Crystals that contain gold compared by density of states near the Fermi level and Fermi velocity

Below are 19 crystals that contain gold with their density of states near the Fermi level and Fermi velocity, all calculated with SCAN using GPAW.

| crystal | structure | DOS within 0.2 eV of the Fermi level (states/eV per atom) | mean Fermi velocity (×10⁵ m/s) |
|---|---|---|---|
| Ga2Au | antifluorite | 0.284 | 11.50 |
| Cd2AgAu | Heusler | 0.239 | 14.89 |
| AlInAu | half-Heusler | 0.276 | 12.72 |
| AlAu2Sn | P-6m2 | 0.265 | 11.42 |
| LiAu | CsCl type | 0.220 | 11.81 |
| Al2Au | antifluorite | 0.287 | 11.44 |
| LiAu3 | Cu3Au type | 0.310 | 7.49 |
| Cu2AuSn | F-43m | 0.214 | 12.34 |
| ZrCu2Au | Heusler | 0.459 | 5.26 |
| YAu | CsCl type | 0.503 | 7.31 |
| Cu2AuBi | F-43m | 0.464 | 6.41 |
| AlCu2Au | F-43m | 0.249 | 12.71 |
| ZnAu | CsCl type | 0.221 | 15.40 |
| LuAu | CsCl type | 0.429 | 8.25 |
| In2Au | antifluorite | 0.293 | 12.59 |
| TiAu | CsCl type | 0.674 | 3.88 |
| Ti2CuAu | P4mm | 0.531 | 4.02 |
| GaAuTe2 | R-3m | 0.461 | 9.59 |
| InCu2Au | F-43m | 0.256 | 13.17 |

Crystals with a higher density of states near the Fermi level mostly have a lower Fermi velocity. An exception: AlInAu has a higher density of states near the Fermi level than LiAu (0.276 states/eV per atom against 0.220 states/eV per atom), and still its Fermi velocity of 12.72 ×10⁵ m/s is higher than that of LiAu, 11.81 ×10⁵ m/s.

Across Al2Au 0.287 states/eV per atom, Ga2Au 0.284 states/eV per atom, In2Au 0.293 states/eV per atom, where one element moves down its group, the density of states near the Fermi level shows no steady trend. At 0.674 states/eV per atom, the density of states near the Fermi level of TiAu is the highest. At 0.214 states/eV per atom, that of Cu2AuSn is the lowest.